### Electron affinity, ionisation energy, surface energy and band gap of films with (100) faces that contain chlorine, a worked exercise

The table below lists the electron affinity, ionisation energy, surface energy and band gap of 11 films with (100) faces that contain chlorine, all calculated with PBEsol in GPAW.

```
crystal             crystal structure    film  electron affinity (eV)  ionisation energy (eV)  surface energy (J/m²)  band gap (eV)
RbGeCl3(100)                   P2_1/m   5.5 Å                     2.5                     6.3                  0.100          3.855
Cs3Rb3IBr2Cl3(100)               Cmm2   8.7 Å                     1.4                     5.1                  0.149          3.690
Li3ICl2(100)                   I4/mmm  11.6 Å                     1.9                     5.1                  0.175          3.233
Mg3H2Cl4(100)                  I4/mmm  10.9 Å                     3.3                     7.4                  0.192          4.111
K2MgCl4(100)                   I4/mmm  12.3 Å                     1.8                     6.2                  0.194          4.418
Na5Br2Cl3(100)                   C2/m   4.5 Å                     1.9                     6.5                  0.194          4.667
K5Br2Cl3(100)                    Immm   6.7 Å                     1.6                     5.6                  0.268          3.986
K3Na2Cl5(100)                    Immm   6.2 Å                     1.7                     5.7                  0.309          4.011
Ag5Br2Cl3(100)                   Immm   7.8 Å                     4.7                     5.6                  0.348          0.953
PbCl2(100)                       Pnma  11.3 Å                     3.0                     5.8                  0.391          2.846
YClO(100)                      P4/nmm   3.9 Å                     2.2                     7.3                  0.430          5.123
```

Crystals with a higher ionisation energy tend, on the whole, to have a larger band gap as well. Compare PbCl2(100) with K5Br2Cl3(100). The ionisation energy of PbCl2(100) is higher (5.8 eV against 5.6 eV), while its band gap is smaller (2.846 eV against 3.986 eV). A further case runs against the trend. For RbGeCl3(100) the ionisation energy is 6.3 eV and for K3Na2Cl5(100) it is 5.7 eV, so RbGeCl3(100) has the higher ionisation energy. Even so, the band gap of RbGeCl3(100), 3.855 eV, is smaller than the 4.011 eV of K3Na2Cl5(100).